## Summary of energy above the bulk and mean nearest-neighbour distance for single layers

Listed below are 14 single layers together with their energy above the bulk and mean nearest-neighbour distance. These values were obtained from PET-MAD-S 1.6+D3(BJ) calculations in UPET.

<table>
<tr><th>crystal</th><th>energy above the bulk (J/m²)</th><th>mean nearest-neighbour distance (Å)</th></tr>
<tr><td>ZrTe5</td><td>0.287</td><td>2.89</td></tr>
<tr><td>LaGaTe3</td><td>0.373</td><td>2.81</td></tr>
<tr><td>GaIn3Te4</td><td>0.285</td><td>2.73</td></tr>
<tr><td>TaIrTe4</td><td>0.440</td><td>2.70</td></tr>
<tr><td>GeBiTe3</td><td>0.309</td><td>2.67</td></tr>
<tr><td>ZrHfSe4</td><td>0.339</td><td>2.67</td></tr>
<tr><td>ZrHfTiS6</td><td>0.384</td><td>2.47</td></tr>
<tr><td>As5P</td><td>0.477</td><td>2.39</td></tr>
<tr><td>NbS2Cl2</td><td>0.286</td><td>2.33</td></tr>
<tr><td>AlCl3</td><td>0.208</td><td>2.33</td></tr>
<tr><td>SiP2</td><td>0.329</td><td>2.25</td></tr>
<tr><td>TiBrN</td><td>0.281</td><td>2.20</td></tr>
<tr><td>SnO2</td><td>0.298</td><td>2.09</td></tr>
<tr><td>CuAgF4</td><td>0.675</td><td>1.87</td></tr>
</table>

Within this set of crystals, the energy above the bulk shows no evident dependence on the mean nearest-neighbour distance.